For 7 crystals of space group Pm that contain silicon, the density of states near the Fermi level, volume per atom and lattice parameter b were calculated with AM05 in VASP, and the table gathers the results.

| crystal | DOS within 0.2 eV of the Fermi level (states/eV per atom) | volume per atom (Å³) | b (Å) |
|---|---|---|---|
| Hf2NiPtSi4 | 0.284 | 14.465 | 3.946 |
| ZrHfTi2Si4 | 0.280 | 15.703 | 3.690 |
| HfTi2WSi4 | 0.516 | 14.720 | 3.683 |
| PdPt3Si3Ge | 0.237 | 15.031 | 3.579 |
| NiPtIr2Si4 | 0.230 | 13.734 | 3.460 |
| Ni3PtSi4 | 0.263 | 12.522 | 3.401 |
| SiC | 0.208 | 10.139 | 2.670 |

As a rule, though not without exceptions, the density of states near the Fermi level is higher where the lattice parameter b is larger. One pair that goes against it is Hf2NiPtSi4 and HfTi2WSi4. Although Hf2NiPtSi4 has the larger lattice parameter b, 3.946 Å compared with 3.683 Å, its density of states near the Fermi level of 0.284 states/eV per atom is lower than the 0.516 states/eV per atom of HfTi2WSi4. ZrHfTi2Si4 and HfTi2WSi4 have nearly the same lattice parameter b, 3.690 Å and 3.683 Å, yet their densities of states near the Fermi level differ clearly: 0.280 states/eV per atom against 0.516 states/eV per atom. SiC has the smallest lattice parameter b in the set, 2.670 Å, while that of Hf2NiPtSi4 is the largest, at 3.946 Å. Averaged over the 3 crystals that contain hafnium, the lattice parameter b comes to 3.773 Å. For the others it is 3.277 Å.